Here are the maximum atomic spin moment and density of states near the Fermi level I got for 6 point defects in crystals that contain oxygen. All values were calculated in SIESTA with revPBE. The structures were not relaxed in these runs, as that had already been done with PBEsol.

| crystal | crystal structure | defect | max. spin moment of an atom (μB) | DOS within 0.4 eV of the Fermi level (states/eV per atom) |
|---|---|---|---|---|
| TiV3O8 | Cmmm | Ti-on-V antisite (site 1 of 2), cell of 24 atoms | 1.04 | 0.374 |
| Sr3ZrTiRuO9 | P3m1 | 16.7% La | 1.08 | 0.212 |
| CrO2 | P4_2/mnm | In-doped, cell of 24 atoms | 2.08 | 0.336 |
| CoO | R-3m | Ga-doped, cell of 28 atoms | 2.36 | 0.809 |
| Cr2FeO4 | spinel | Li interstitial, cell of 29 atoms | 3.28 | 0.235 |
| Sr3Fe2CuO6 | P4/mmm | O interstitial, cell of 49 atoms | 3.43 | 0.345 |

The lowest density of states near the Fermi level belonged to Sr3ZrTiRuO9 with 16.7% La (0.212 states/eV per atom) and the highest density of states near the Fermi level to Ga-doped CoO (0.809 states/eV per atom). In this table the maximum atomic spin moment and the density of states near the Fermi level showed no clear relation.